### Calculated minimum direct gap, electron affinity and ionisation energy of films with (11-20) faces that contain chlorine

We collect here the minimum direct gap, electron affinity and ionisation energy of 7 films with (11-20) faces that contain chlorine. PBE calculations in GPAW provide every value. Before these calculations, the crystal structures had been relaxed with PBEsol.

```
crystal           crystal structure    film  minimum direct gap (eV)  electron affinity (eV)  ionisation energy (eV)
Mg2AsCl(11-20)                  R3m  10.9 Å                      0.8                    3.71                    4.51
Ca2SbCl(11-20)                 P3m1   6.9 Å                      1.1                    2.80                    3.81
RbBa2PCl2(11-20)              P-6m2   4.5 Å                      1.1                    1.92                    3.02
LiAgCl2(11-20)                 R-3m   7.4 Å                      2.7                    3.24                    5.83
RbKCl2(11-20)                  R-3m   6.8 Å                      3.9                    1.52                    5.42
Na3YCl6(11-20)                  R-3  10.5 Å                      4.3                    2.64                    6.94
NaLiCl2(11-20)                 R-3m  11.3 Å                      4.8                    1.68                    6.45
```

- On the whole, the ionisation energy grows with the minimum direct gap: where the minimum direct gap is larger, the ionisation energy is mostly higher too.
- RbBa2PCl2(11-20) and Mg2AsCl(11-20) run against this trend: RbBa2PCl2(11-20) has the larger minimum direct gap (1.1 eV against 0.8 eV), yet its ionisation energy is lower, 3.02 eV against 4.51 eV.
- Mg2AsCl(11-20) has the smallest minimum direct gap of the set and NaLiCl2(11-20) the largest, with 0.8 eV and 4.8 eV.